The table below gives volume per atom and effective electron mass for 9 crystals of space group P2_1, calculated with PBE using GPAW 26.7.0. The column with the mean atomic mass was not calculated. It is simply worked out from the chemical formula.

```
crystal     volume per atom (Å³)  electron mass (mₑ)  mean atomic mass (u)
CsSbH2O4                  18.556                0.62                    40
SiGeN2O                   13.293                0.42                    29
Hf2S3O                    19.144                0.88                    78
NaAgGeS3                  24.484                0.28                    50
YNbO4                     12.184                2.04                    41
LiAgGeS3                  21.939                0.32                    47
ZnTl2Br4                  36.441                0.91                   113
ZnTl2I3Cl                 41.745                0.62                   127
ZnTl2I2Cl2                37.409                0.69                   114
```

The mean atomic mass and the effective electron mass do not follow each other in any clear way here. YNbO4 has the largest effective electron mass in the table, at 2.04 mₑ. The smallest effective electron mass belongs to NaAgGeS3, at 0.28 mₑ. On average, the effective electron mass is 0.34 mₑ for the 3 crystals that contain germanium, and 0.96 mₑ for the rest.

These results do not establish that every crystal in the set can be made, and some of them exist only on paper.